The 9 crystals of space group Amm2 in the table below were treated with LDA in SIESTA, and their calculated effective hole mass, effective electron mass and volume per atom are listed.

| crystal | hole mass (mₑ) | electron mass (mₑ) | volume per atom (Å³) |
|---|---|---|---|
| Zn3CdO4 | 0.291 | 0.121 | 12.92 |
| SrCaTi2O6 | 1.171 | 0.551 | 11.33 |
| TaNbSbAsO10 | 1.721 | 0.968 | 15.28 |
| Zn4Te3Se | 0.189 | 0.096 | 25.47 |
| Zn2Cd2TeSeS2 | 0.219 | 0.094 | 24.30 |
| Zn4Te2SeS | 0.220 | 0.111 | 23.24 |
| Zr3GeO8 | 1.476 | 0.738 | 10.67 |
| Al4AsP3 | 0.300 | 0.297 | 20.71 |
| NaLiMg2F6 | 2.198 | 0.561 | 9.95 |

The volume per atom broadly decreases as the effective hole mass increases across the table. TaNbSbAsO10 and SrCaTi2O6 depart from this pattern: with 1.721 mₑ against 1.171 mₑ, TaNbSbAsO10 has the larger effective hole mass, yet its volume per atom of 15.28 Å³ is larger than the 11.33 Å³ found for SrCaTi2O6. The 3 crystals that contain selenium have a mean volume per atom of 24.34 Å³, compared with 13.48 Å³ for the remainder. The largest volume per atom in the table is that of Zn4Te3Se (25.47 Å³), and the smallest is that of NaLiMg2F6 (9.95 Å³).

LDA usually gives volumes slightly smaller than measured, and so densities slightly too high.